The table below gives the band gap and formation energy of 16 crystals that contain calcium, as calculated with r2SCAN+rVV10 in VASP 6.6.1.

| crystal | structure | band gap (eV) | formation energy (eV/atom) |
|---|---|---|---|
| Ca3Ag3AsP2 | P-62m | 0.000 | -0.881 |
| Ca2TiSnO6 | R3 | 3.692 | -3.019 |
| CaZnGeAs2 | P-6m2 | 0.000 | -0.480 |
| CaTiO3 | R-3 | 4.071 | -3.472 |
| CaIn2C2 | P2/m | 0.000 | 0.742 |
| CaAg2S2 | P-3m1 | 1.240 | -1.073 |
| Ca2GeSnF8 | P4mm | 4.113 | -3.236 |
| CaC2 | I4/mmm | 1.575 | -0.185 |
| CaZnGeSb2 | P-6m2 | 0.000 | -0.286 |
| SrCaZr2O6 | P4/mmm | 3.880 | -3.577 |
| CaGa2C2 | P2/m | 0.000 | 0.403 |
| CaSnO3 | R-3 | 3.752 | -2.616 |
| CaZnSn2O4 | P4mm | 1.668 | -1.802 |
| Cs2CaH2Cl2 | P4/mmm | 4.223 | -1.492 |
| CaZnGeBi2 | P-6m2 | 0.000 | -0.132 |
| CaAgP | P-62m | 0.000 | -0.871 |

In general, a higher formation energy is accompanied by a smaller band gap, though the relation is not strict. Compare CaC2 and Ca3Ag3AsP2: the formation energy is higher for CaC2 (-0.185 eV/atom against -0.881 eV/atom), whereas the band gap of CaC2 is larger (1.575 eV against 0.000 eV). This does not follow the tendency. Of the crystals listed, 5 contain oxygen. Their mean band gap is 3.413 eV, compared with 1.014 eV for the others.